Distance to the site's neighbours and change in volume per atom across a set of point defects in crystals that contain titanium

Each row of the table is one of 12 point defects in crystals that contain titanium, and the columns give the distance to the site's neighbours and change in volume per atom. These values were obtained by calculation with PET-OMat-S in UPET.

| crystal | crystal structure | defect | mean distance to neighbours (Å) | change in volume (%) |
|---|---|---|---|---|
| TiVO4 | Cmmm | 25% Cl | 2.51 | 21.9 |
| TiTaNbC3 | P3m1 | 16.7% P | 2.59 | 7.7 |
| Mg4TiN4 | P-43m | 25% C | 2.24 | 4.2 |
| LiTi2O4 | spinel | Ag-doped, cell of 28 atoms | 2.18 | 3.8 |
| TiFe2 | P6_3/mmc | 12.5% Mo | 2.49 | 3.7 |
| HfTi3O8 | P-4m2 | 16.7% Nb | 2.02 | 2.1 |
| TiNi | P2_1/m | 8.33% Ag, −1.5% biaxial strain in the (010) plane | 2.71 | 1.8 |
| Ti3CN2 | P-3m1 | 12.5% B | 2.17 | 1.3 |
| KLaTi2O6 | P4/mmm | 8.33% N | 2.00 | 1.0 |
| TiCo2Sn | Heusler | In-doped, cell of 32 atoms | 2.65 | 0.0 |
| TiNbGe4 | F222 | 16.7% Ta | 2.82 | 0.0 |
| TiPtSi | half-Heusler | 12.5% Mn | 2.58 | -0.1 |

Start by finding the ends of the range. TiNbGe4 with 16.7% Ta has the largest distance to the site's neighbours in the table, 2.82 Å, and KLaTi2O6 with 8.33% N has the smallest distance to the site's neighbours, 2.00 Å. If you look for a link between change in volume per atom and distance to the site's neighbours here, you will not find a clear one. A mean distance to the site's neighbours of 2.18 Å for the 4 crystals that contain oxygen stands against 2.53 Å for all the others.